We computed the elastic constants C44 of 8 crystals of space group Pm-3m at the r2SCAN level in VASP, and the table gathers the values. The mean atomic mass in the table is not a calculated quantity. It follows directly from the chemical formula.

```
crystal  C44 (GPa)  mean atomic mass (u)
K3TeF           14                 52.78
Sr3SbN          40                 79.73
Y3AlP4          44                 52.20
Ca3GeO          54                 41.77
Ca3SiO          54                 32.86
Ca3PbO          55                 68.69
Ca3SnO          55                 50.99
WO              83                 99.92
```

The mean atomic mass and the elastic constant C44 vary largely independently of each other across the table. Averaged over the 5 crystals that contain oxygen, the elastic constant C44 is 60 GPa. For the remaining crystals it is 33 GPa.